Calculations with VASP at the r2SCAN+D3(BJ) level have now been completed for 8 crystals of space group P3m1, and the table gives their formation energy, density of states near the Fermi level and mean nearest-neighbour distance. Mean atomic masses were taken from the formulas, not from the calculations.

| crystal | mean atomic mass (u) | formation energy (eV/atom) | DOS within 0.2 eV of the Fermi level (states/eV per atom) | mean nearest-neighbour distance (Å) |
|---|---|---|---|---|
| NbMoTe2Se2 | 100 | −0.613 | 0.53 | 2.630 |
| Ga2SbAsN2 | 61 | 0.149 | 0.13 | 2.135 |
| TaPt2Se4S2 | 106 | −0.629 | 0.26 | 2.486 |
| ZrHfTeSe3 | 106 | −1.422 | 0.13 | 2.711 |
| Hf2TeSeS2 | 105 | −1.368 | 0.22 | 2.629 |
| ReWSe2S2 | 99 | −0.517 | 0.60 | 2.438 |
| InBP2 | 47 | 0.077 | 0.05 | 2.125 |
| HgSbAs | 132 | 0.052 | 0.28 | 2.837 |

As a rule, a higher mean atomic mass goes along with a larger mean nearest-neighbour distance in this table. Against this trend, TaPt2Se4S2 has a higher mean atomic mass than NbMoTe2Se2 (106 u and 100 u), but its mean nearest-neighbour distance of 2.486 Å is smaller than the 2.630 Å of NbMoTe2Se2.

These calculations leave open whether all the crystals can be made, and some are known only on paper.